## Table of formation energy, elastic constant C44 and transverse speed of sound for crystals of three elements

Each row is one of 8 crystals of three elements. The columns give the formation energy, elastic constant C44 and transverse speed of sound. These are calculated values (PBEsol, VASP).

| crystal | formation energy (eV/atom) | C44 (GPa) | transverse speed of sound (km/s) |
|---|---|---|---|
| K2PtBr4 (P4/mmm) | -1.234 | 5.96 | 1.276 |
| LaCdHg2 (Heusler) | -0.526 | 24.47 | 1.353 |
| VNiP (half-Heusler) | -0.355 | 44.41 | 2.536 |
| LaPtSb (half-Heusler) | -1.152 | 23.92 | 1.836 |
| Al4As3P (I-42m) | -0.467 | 53.23 | 3.474 |
| TiTaGe2 (P4/mmm) | -0.259 | 22.86 | 2.456 |
| TlCuSe2 (I-42d) | -0.207 | 27.36 | 1.641 |
| AlFe3Co2 (P4/mmm) | -0.105 | 138.79 | 3.123 |

The elastic constant C44 is highest for AlFe3Co2 (138.79 GPa) and lowest for K2PtBr4 (5.96 GPa). Compare the elastic constant C44 and transverse speed of sound columns. Mostly, where the elastic constant C44 is higher, the transverse speed of sound is higher too. Compare LaCdHg2 (elastic constant C44 24.47 GPa, transverse speed of sound 1.353 km/s) with TiTaGe2 (elastic constant C44 22.86 GPa, transverse speed of sound 2.456 km/s). LaCdHg2 has the higher elastic constant C44, yet the lower transverse speed of sound.